Listed below are 16 crystals of space group P6_3/mmc, each with its formation energy and volume per atom as calculated with PBEsol in GPAW 26.7.0.

| crystal | formation energy (eV/atom) | volume per atom (Å³) |
|---|---|---|
| MoN | -0.6087 | 9.79 |
| Ta2NbN3 | -1.1573 | 10.60 |
| TiNb2AlC2 | -0.7349 | 12.82 |
| Pd2Si | -0.5644 | 13.91 |
| MnFeSn | 0.1562 | 14.18 |
| ZrIr3 | -0.6751 | 15.28 |
| Mo3Sn | 0.1236 | 16.43 |
| InAuPd | -0.3737 | 17.24 |
| Hf2InC | -0.7763 | 17.26 |
| Ga3Au | -0.0488 | 17.96 |
| Nb2Hg | 0.1702 | 18.20 |
| TaSnS2 | -0.9490 | 20.36 |
| RbO | -0.9884 | 20.51 |
| BaAgSb | -0.7833 | 30.42 |
| CsHfBr3 | -1.4531 | 31.23 |
| GaInTe3 | -0.0690 | 31.30 |

At the top of the range in volume per atom stands GaInTe3 with 31.30 Å³, while MoN, with 9.79 Å³, sits at the bottom. In this table the formation energy and the volume per atom show no clear relation.